In this table, 13 crystals of three elements appear with their heat capacity at 300 K and Debye temperature. None of the numbers were measured. All were calculated with PBE in VASP.

```json
[
  {"crystal": "TiNbH4", "structure": "P4/mmm", "isobaric heat capacity at 300 K (J/(K·mol of atoms))": 10, "elastic Debye temperature (K)": 553},
  {"crystal": "AlBN2", "structure": "P-4m2", "isobaric heat capacity at 300 K (J/(K·mol of atoms))": 13, "elastic Debye temperature (K)": 1192},
  {"crystal": "Ti2NbB6", "structure": "R-3m", "isobaric heat capacity at 300 K (J/(K·mol of atoms))": 16, "elastic Debye temperature (K)": 1061},
  {"crystal": "Ti2TaB6", "structure": "R-3m", "isobaric heat capacity at 300 K (J/(K·mol of atoms))": 16, "elastic Debye temperature (K)": 930},
  {"crystal": "CsCaH3", "structure": "cubic perovskite", "isobaric heat capacity at 300 K (J/(K·mol of atoms))": 17, "elastic Debye temperature (K)": 310},
  {"crystal": "AlB2P3", "structure": "Imm2", "isobaric heat capacity at 300 K (J/(K·mol of atoms))": 18, "elastic Debye temperature (K)": 794},
  {"crystal": "AlCuO2", "structure": "R-3m", "isobaric heat capacity at 300 K (J/(K·mol of atoms))": 18, "elastic Debye temperature (K)": 610},
  {"crystal": "InCuO2", "structure": "R-3m", "isobaric heat capacity at 300 K (J/(K·mol of atoms))": 21, "elastic Debye temperature (K)": 335},
  {"crystal": "AlInP2", "structure": "P-4m2", "isobaric heat capacity at 300 K (J/(K·mol of atoms))": 22, "elastic Debye temperature (K)": 377},
  {"crystal": "Al2SbP", "structure": "P-4m2", "isobaric heat capacity at 300 K (J/(K·mol of atoms))": 22, "elastic Debye temperature (K)": 368},
  {"crystal": "Al2RhIr", "structure": "P4/mmm", "isobaric heat capacity at 300 K (J/(K·mol of atoms))": 23, "elastic Debye temperature (K)": 418},
  {"crystal": "CsCaF3", "structure": "cubic perovskite", "isobaric heat capacity at 300 K (J/(K·mol of atoms))": 24, "elastic Debye temperature (K)": 322},
  {"crystal": "HgZnTe2", "structure": "P-4m2", "isobaric heat capacity at 300 K (J/(K·mol of atoms))": 25, "elastic Debye temperature (K)": 164}
]
```

Of all entries, HgZnTe2 has the highest heat capacity at 300 K (25 J/(K·mol of atoms)) and TiNbH4 the lowest (10 J/(K·mol of atoms)). Across the table, a lower heat capacity at 300 K is mostly found in crystals whose Debye temperature is higher. Not every pair follows this. Al2RhIr has a higher Debye temperature than CsCaH3, 418 K against 310 K, yet its heat capacity at 300 K is higher: 23 J/(K·mol of atoms) against 17 J/(K·mol of atoms). Of the entries, 3 contain titanium. Their mean heat capacity at 300 K is 14 J/(K·mol of atoms), while the remaining crystals average 20 J/(K·mol of atoms).